Crystals that contain zinc and their calculated band gaps

In the table below are the band gaps of 10 crystals that contain zinc. These values were not taken from elsewhere but calculated by us with AM05 in Quantum ESPRESSO 7.5. We took the crystal structures as relaxed earlier with PBEsol. We list the mean atomic mass only for reference, since it follows from the chemical formula and not from the calculations.

| crystal | structure | mean atomic mass (u) | band gap (eV) |
|---|---|---|---|
| Mg5ZnSe6 | C2/m | 55.06 | 0.978 |
| MgZn2O3 | I-4m2 | 33.84 | 1.459 |
| MgZn2Se3 | I-4m2 | 65.33 | 1.668 |
| MgZn2Te3 | I-4m2 | 89.64 | 1.536 |
| ZnCu | CsCl type | 64.46 | 0.000 |
| MgZn2S3 | I-4m2 | 41.87 | 2.457 |
| MgZnSi2O6 | Cm | 24.18 | 3.483 |
| ZnCuO2 | P3m1 | 40.23 | 0.000 |
| Zn2CdS3 | I-4m2 | 56.56 | 1.601 |
| ZnTe | wurtzite | 96.49 | 1.348 |

- Within this set, the band gap does not follow the mean atomic mass in any recognisable way.
- On average, the band gap is 1.930 eV among the 6 crystals that contain magnesium, compared with 0.737 eV among the rest of the table.
- The band gap of MgZn2Se3 and of ZnCu differs clearly (1.668 eV and 0.000 eV) even though their mean atomic mass is nearly identical (65.33 u and 64.46 u).
- For the series MgZn2O3 1.459 eV, MgZn2S3 2.457 eV, MgZn2Se3 1.668 eV, MgZn2Te3 1.536 eV, in which one element is exchanged for heavier members of its group, the band gap changes direction along the way.